Crystals of space group P3m1 that contain sulfur: calculated lattice parameter a, formation energy and density

Below are calculated values of the lattice parameter a, formation energy and density for 12 crystals of space group P3m1 that contain sulfur, obtained with PBE+D3(BJ) in VASP. The mean atomic mass is not a result of the calculations but follows directly from the formula.

| crystal | a (Å) | formation energy (eV/atom) | mean atomic mass (u) | density (g/cm³) |
|---|---|---|---|---|
| Sn4TeSeS6 | 3.61 | −0.20 | 73 | 5.2 |
| W2Sn2Se5S3 | 3.44 | −0.32 | 91 | 7.2 |
| Zn2Cd2TeS3 | 4.05 | −0.57 | 72 | 5.0 |
| NbW3Se7S | 3.30 | −0.66 | 102 | 8.6 |
| ZrAg2WS4 | 3.29 | −0.71 | 77 | 7.1 |
| Mo4Se5S3 | 3.23 | −0.79 | 73 | 6.4 |
| V2W2Se3S5 | 3.19 | −0.85 | 72 | 6.7 |
| ZrSnTeSeS2 | 3.75 | −0.86 | 80 | 5.4 |
| Ti2Mo2Se5S3 | 3.30 | −0.93 | 65 | 5.6 |
| HfTiSe2S2 | 3.55 | −1.37 | 75 | 5.9 |
| Zr2TiSe3S3 | 3.61 | −1.40 | 63 | 4.8 |
| Hf2TiSe3S3 | 3.59 | −1.41 | 82 | 6.3 |

As a rule, though not in every case, the crystals with a larger lattice parameter a are those with a lower density. W2Sn2Se5S3 and Mo4Se5S3 run against this tendency. Although the lattice parameter a of W2Sn2Se5S3 is larger, 3.44 Å as against 3.23 Å, its density (7.2 g/cm³) is higher than that of Mo4Se5S3 (6.4 g/cm³).